Effective electron mass, effective hole mass and band gap computed for crystals that contain germanium

Calculated quantities: effective electron mass, effective hole mass and band gap. Set: 7 crystals that contain germanium. Method: r2SCAN. Program: the unnamed code. Prior to these calculations, all structures were relaxed with rVV10.

```
crystal            electron mass (mₑ)  hole mass (mₑ)  band gap (eV)
ScGe2SbTe5 (P3m1)               0.330            0.11           0.40
Ge4SnTe4S (R3m)                 0.226            0.23           0.76
GeSe (Pnma)                     0.276            0.37           1.05
GeSnS2 (Pmn2_1)                 0.384            0.37           1.15
In3GeSbS7 (P3m1)                0.483            0.56           0.36
Sc3GeSbS7 (P3m1)                1.449            0.63           0.95
ScInGeS4 (R3m)                  4.641            0.77           0.41
```

In this set of crystals, band gap shows no clear dependence on effective electron mass. The largest value of band gap is found for GeSnS2, the smallest for In3GeSbS7. The two values are 1.15 eV and 0.36 eV.